Calculated change in volume per atom and density of states near the Fermi level of point defects in crystals that contain silicon

For each of the 15 point defects in crystals that contain silicon below, the change in volume per atom and density of states near the Fermi level were calculated with PBEsol, using the unnamed code.

```
crystal      crystal structure                      defect  change in volume (%)  DOS within 0.4 eV of the Fermi level (states/eV per atom)
Zr3Ti3SiGe2              P-62m  Bi-doped, cell of 54 atoms                 1.085                                                       0.71
IrRuSi2                 P4/mmm  Ni-doped, cell of 32 atoms                −1.066                                                       0.57
LaRhSi                   P2_13  Sn-doped, cell of 24 atoms                 2.457                                                       0.48
Hf2V2SiGe                 P4mm  Mo-doped, cell of 24 atoms                 0.618                                                       0.44
TiSi2                     Fddd                    6.25% Mg                 0.865                                                       0.36
NiSi                     P2_13  Bi-doped, cell of 32 atoms                 6.594                                                       0.35
Ni2SiGe                 P2_1/m                      25% Co                −0.998                                                       0.31
CoNi3Si2Ge2                 Pm                    12.5% Ga                −0.079                                                       0.31
Mo3Si5Ge                  Fmm2  Al-doped, cell of 27 atoms                 0.582                                                       0.21
SiGeSn                    P3m1                       25% B                −6.048                                                       0.21
MoSi2                   I4/mmm  Ta-doped, cell of 27 atoms                 0.927                                                       0.19
PtIrSi2                 P2_1/m  As-doped, cell of 32 atoms                 0.749                                                       0.17
Si5Ge4C                    R3m  Bi-doped, cell of 30 atoms                 3.193                                                       0.14
Si2Ge3Pb                  Imm2                     3.7% As                 0.178                                                       0.13
Si3C2                       Cm                     4.17% B                −1.932                                                       0.08
```

In this table there is no clear relation between the change in volume per atom and the density of states near the Fermi level. The change in volume per atom ranges from −6.048 % for SiGeSn with 25% B to 6.594 % for Bi-doped NiSi.